This table gives calculated values of the density, volume per atom and Fermi velocity for 9 crystals of space group R3m, with every calculation done in SIESTA 5.4.2 at the vdW-DF-cx level.

```
crystal   density (g/cm³)  volume per atom (Å³)  mean Fermi velocity (×10⁵ m/s)
TaSiC2               7.81                 12.39                           3.731
TaS2                 7.24                 18.74                           2.752
In2SbN               6.21                 24.41                           4.818
AlAuPCl              6.20                 19.43                           4.684
AgInTe2              5.89                 33.69                           3.521
CuGeAsTe             5.57                 25.24                           4.353
NbS2                 4.63                 18.79                           2.443
AlCuBrN              4.60                 16.64                           3.218
ZnSiAsP              3.99                 20.76                           4.372
```

- For these crystals, the density and the volume per atom vary without any clear connection to each other.
- Since density is simply the mean atomic mass divided by the volume per atom, it follows directly from these two quantities. For a mass in u and a volume in Å³, the conversion to g/cm³ requires a factor of 1.6605.
- Of all the crystals in the table, TaSiC2 has the highest density at 7.81 g/cm³, while ZnSiAsP has the lowest density at 3.99 g/cm³.